# Calculated minimum direct gaps for crystals of space group Cmmm

This page collects the calculated minimum direct gaps of 9 crystals of space group Cmmm, obtained with G0W0@PBE in ABINIT 10.8.3. The structures were relaxed beforehand with PBEsol, a different method. The mean atomic mass is not a calculated result but follows from the formula.

| crystal | mean atomic mass (u) | minimum direct gap (eV) |
|---|---|---|
| ScTaO4 | 48.3 | 4.1 |
| SnSiO4 | 35.1 | 4.1 |
| HfSnO4 | 60.2 | 4.0 |
| YNbO4 | 41.0 | 3.7 |
| SnTeO4 | 51.7 | 2.6 |
| TlBiBr4 | 122.2 | 2.3 |
| NbBiO4 | 61.0 | 2.1 |
| TlBiI4 | 153.5 | 1.7 |
| TlSbI4 | 139.0 | 1.3 |

A higher mean atomic mass tends to go with a smaller minimum direct gap. ScTaO4 and YNbO4 are an exception. With 48.3 u against 41.0 u, ScTaO4 has the higher mean atomic mass, yet its minimum direct gap of 4.1 eV is larger than the 3.7 eV of YNbO4.

Of the crystals, 6 contain oxygen. Their mean minimum direct gap is 3.4 eV, against 1.8 eV for the others. HfSnO4 (60.2 u) and NbBiO4 (61.0 u) hardly differ in mean atomic mass, but their minimum direct gap is 4.0 eV and 2.1 eV.